# Summary of computed lattice parameter a, lattice parameter b and effective electron mass for crystals of space group Cmm2 that contain sulfur

The following table contains the calculated lattice parameter a, lattice parameter b and effective electron mass for 8 crystals of space group Cmm2 that contain sulfur. All values were obtained with r2SCAN in the unnamed plane-wave code.

| crystal | a (Å) | b (Å) | electron mass (mₑ) |
|---|---|---|---|
| Cu2Ag2SO | 6.1432 | 7.7985 | 0.639 |
| BeCd3Se2S2 | 8.0692 | 8.1976 | 0.170 |
| ZnCd3Se2S2 | 8.2904 | 8.3522 | 0.130 |
| MgCd3Se2S2 | 8.4116 | 8.4306 | 0.166 |
| NbAu3Se2S2 | 8.3006 | 8.6225 | 0.235 |
| TaAu3Te2S2 | 8.3816 | 8.9168 | 0.264 |
| YScAg2S4 | 9.0903 | 9.1276 | 1.084 |
| SrZrAg2S4 | 9.2353 | 9.4448 | 0.635 |

Crystals with a larger lattice parameter a generally had a larger lattice parameter b, although the trend was not strict. Compared with NbAu3Se2S2, MgCd3Se2S2 had a larger lattice parameter a (8.4116 Å against 8.3006 Å) but a smaller lattice parameter b (8.4306 Å against 8.6225 Å), contrary to the trend. The largest lattice parameter a in the set belonged to SrZrAg2S4, at 9.2353 Å, while Cu2Ag2SO had the smallest lattice parameter a, at 6.1432 Å.

Not all of the crystals considered here are known to be accessible in practice, since some exist only on paper, and calculations of this kind do not settle the question.